Values of quasiparticle mass enhancement, maximum lasting d-shell moment and Sommerfeld coefficient are given for 13 crystals of three elements. They were obtained from PBEsol+DMFT calculations run in w2dynamics 1.1.5 on the bands of Quantum ESPRESSO 7.5. The geometries were taken from a prior relaxation with r2SCAN. The DMFT results are for the paramagnetic state at 600 K. The mean atomic mass is not a calculated result. It follows from the chemical formula.

```
crystal,mass enhancement,mean atomic mass (u),max. lasting moment of a d shell (μB),Sommerfeld coefficient γ (mJ/(K²·mol of atoms))
ZrTi5O6 (P-62m),1.2,35.55,0.03,0.231
In3NiCu (P3m1),1.1,93.34,0.00,0.569
Co2SiGe (P2_1),1.3,54.65,0.10,0.634
Ti4CO (I4_1md),1.2,36.58,0.10,1.127
TaCo2Si2 (I4/mmm),1.2,71.00,0.10,1.194
TaNb2Ge6 (C222),1.1,89.17,0.08,1.222
HfMo2C3 (P-3m1),1.1,67.74,0.11,1.401
HfCo2Si2 (I4/mmm),1.2,70.51,0.13,1.483
VGaS2 (R-3m),1.3,46.20,0.39,1.678
Ta2Al3Rh (P6_3/mmc),1.0,90.96,0.06,1.715
Ti2Nb4C3 (P-3m1),1.1,55.93,0.11,2.449
Pt2WMo5 (P-4m2),1.1,131.72,0.14,2.726
LuInCo2 (Pmma),2.4,101.91,0.91,13.907
```

- The Sommerfeld coefficient ranges from 0.231 mJ/(K²·mol of atoms) for ZrTi5O6 to 13.907 mJ/(K²·mol of atoms) for LuInCo2.
- A larger maximum lasting d-shell moment mostly goes with a larger Sommerfeld coefficient in these crystals.
- A deviation: Co2SiGe has maximum lasting d-shell moment 0.10 μB and Sommerfeld coefficient 0.634 mJ/(K²·mol of atoms), while Ta2Al3Rh has maximum lasting d-shell moment 0.06 μB and Sommerfeld coefficient 1.715 mJ/(K²·mol of atoms). Although the maximum lasting d-shell moment of Co2SiGe is larger, its Sommerfeld coefficient is smaller.
- Comparison of Ti4CO with TaNb2Ge6 gives a further exception. For maximum lasting d-shell moment, Ti4CO gives 0.10 μB and TaNb2Ge6 gives 0.08 μB, so Ti4CO has the larger maximum lasting d-shell moment. For Sommerfeld coefficient, Ti4CO gives 1.127 mJ/(K²·mol of atoms) and TaNb2Ge6 gives 1.222 mJ/(K²·mol of atoms), so the Sommerfeld coefficient of Ti4CO is smaller.